### Calculated maximum shift of a host atom and defect formation energy for lead vacancies

Here are maximum shift of a host atom and defect formation energy for 12 lead vacancies. All values come from PBEsol calculations run in GPAW 26.7.0.

| crystal | crystal structure | defect | max. shift of a host atom (Å) | defect formation energy (eV) |
|---|---|---|---|---|
| SnPbTeS | R3m | Pb vacancy, cell of 27 atoms | 0.25 | 1.016 |
| Sn2Pb2SeS3 | Cm | Pb vacancy (next to 5 S and 1 Se), cell of 31 atoms | 0.17 | 1.180 |
| SiPbC2 | P3m1 | Pb vacancy (site 2 of 3), cell of 35 atoms | 0.16 | 3.945 |
| Li4PbSe2I2 | P4/mmm | Pb vacancy, cell of 35 atoms | 0.09 | 2.551 |
| CdPbTeSe | R3m | Pb vacancy, cell of 27 atoms | 0.14 | 1.549 |
| Li3Pb | Fm-3m | Pb vacancy, cell of 31 atoms | 0.20 | 1.495 |
| SnPbO3 | cubic perovskite | Pb vacancy, cell of 39 atoms | 0.16 | 4.407 |
| Pb2TeSe | C2/m | Pb vacancy (next to 2 Se and 4 Te), cell of 23 atoms | 0.23 | 1.838 |
| Pb2SeS | R-3m | Pb vacancy, cell of 27 atoms | 0.18 | 2.264 |
| Ge7Pb | P3m1 | Pb vacancy, cell of 31 atoms | 0.79 | 0.458 |
| PbS2 | I4/mcm | Pb vacancy, cell of 23 atoms | 0.25 | 0.619 |
| SnPb3Te4 | Pm-3m | Pb vacancy, cell of 31 atoms | 0.05 | 1.836 |

There is a general tendency for a larger maximum shift of a host atom to come with a lower defect formation energy. The Pb vacancy in SiPbC2 and the Pb vacancy in SnPb3Te4 don't fit this. The maximum shift of a host atom of the Pb vacancy in SiPbC2 is larger (0.16 Å vs. 0.05 Å), but its defect formation energy of 3.945 eV is higher than the 1.836 eV of the Pb vacancy in SnPb3Te4. The Pb vacancy in Pb2TeSe also goes against the trend when compared with the Pb vacancy in Sn2Pb2SeS3. It has the larger maximum shift of a host atom, 0.23 Å to 0.17 Å, and still its defect formation energy of 1.838 eV is higher than the 1.180 eV found for the Pb vacancy in Sn2Pb2SeS3.